Point defects in crystals that contain yttrium, maximum gap near the Fermi level and maximum shift of a host atom

Table of maximum gap near the Fermi level and maximum shift of a host atom, calculated with PBEsol in VASP, covering 10 point defects in crystals that contain yttrium.

```
crystal    crystal structure                                            defect  max. gap near the Fermi level (eV)  max. shift of a host atom (Å)
LiYS2                   R-3m                      Li vacancy, cell of 27 atoms                                 1.8                          0.076
LaYAl2O6                 R32                La-on-Y antisite, cell of 40 atoms                                 4.4                          0.111
YPtSb           half-Heusler                Sb-on-Y antisite, cell of 24 atoms                                 0.3                          0.042
Y2Sc2InN5               C2/m                Y-on-Sc antisite, cell of 30 atoms                                 0.7                          0.080
Y3Sc2InN6               Pmm2  In-on-Y antisite (site 3 of 3), cell of 24 atoms                                 0.8                          0.069
Y2Sc3InN6                 Cm  In-on-Y antisite (site 1 of 2), cell of 24 atoms                                 1.0                          0.066
LaYCl6                   P-6                 Li interstitial, cell of 25 atoms                                 4.2                          0.150
YScAlInN4               P2/m               Sc-on-Al antisite, cell of 32 atoms                                 1.1                          0.091
YTaO4                   P2/c         O vacancy (4-fold site), cell of 23 atoms                                 2.2                          0.108
Y2TaNbO8                  C2                 Nb interstitial, cell of 25 atoms                                 2.2                          0.274
```

The largest maximum gap near the Fermi level in the table is that of the La-on-Y antisite in LaYAl2O6 (4.4 eV), the smallest that of the Sb-on-Y antisite in YPtSb (0.3 eV). The maximum shift of a host atom broadly follows the maximum gap near the Fermi level: a larger maximum gap near the Fermi level usually comes with a larger maximum shift of a host atom. The La-on-Y antisite in LaYAl2O6 goes against this: its maximum gap near the Fermi level is larger than that of the Nb interstitial in Y2TaNbO8 (4.4 eV against 2.2 eV), yet its maximum shift of a host atom of 0.111 Å is smaller than the 0.274 Å of the Nb interstitial in Y2TaNbO8. Split by whether they contain indium: 4 crystals do, with a mean maximum gap near the Fermi level of 0.9 eV, and the rest average 2.5 eV.